### Gap between filled and empty levels and maximum atomic spin moment for a set of point defects in crystals that contain manganese

For 14 point defects in crystals that contain manganese, we calculated the gap between filled and empty levels and maximum atomic spin moment with r2SCAN in the unnamed plane-wave code, and the results are collected in the table below. The crystal structures used here had previously been relaxed with PBEsol.

```
crystal	crystal structure	defect	gap between filled and empty levels (eV)	max. spin moment of an atom (μB)
Mn2FeCuO6	R3	Cu vacancy, cell of 39 atoms	0.0	3.708
Na6MnCl8	Fm-3m	Cl vacancy (5-fold site), cell of 29 atoms	0.7	4.441
BaMnO3	cubic perovskite	Mn vacancy, cell of 39 atoms	0.0	2.392
Li2V2MnFeO8	C2/m	O vacancy (next to 1 Li, 1 Mn and 1 V), cell of 41 atoms	0.5	3.946
MnNiF4	Cmmm	Bi-doped, cell of 24 atoms	0.0	4.204
MnH4Cl2O2	C2/m	Cr-doped, cell of 36 atoms	1.7	4.131
MnBi2Se4	C2/m	Mn-on-Bi antisite (6-fold site), cell of 28 atoms	0.0	4.286
MnHg2S3	I-4m2	Se-doped, cell of 24 atoms	0.5	4.040
MnZnO3	R32	Pr-doped, cell of 40 atoms	1.4	2.428
V2Mn2O7	C2/m	Ru-doped, cell of 33 atoms	0.0	3.821
K6MnO4	P6_3mc	Mn vacancy, cell of 43 atoms	0.3	3.729
Ca2Ti2MnO8	C2/m	O vacancy (next to 2 Ti), cell of 25 atoms	0.2	3.700
Li2MnO3	C2/m	O vacancy (site 2 of 2), cell of 35 atoms	1.8	2.916
MgMn4O6	P-1	F interstitial, cell of 34 atoms	0.6	3.883
```

At 4.441 μB, the maximum atomic spin moment of the Cl vacancy in Na6MnCl8 is the largest in the table. That of the Mn vacancy in BaMnO3, 2.392 μB, is the smallest. For these crystals, knowing the gap between filled and empty levels gives little indication of the maximum atomic spin moment. The 10 crystals that contain oxygen have a mean maximum atomic spin moment of 3.465 μB, compared with 4.243 μB for the rest.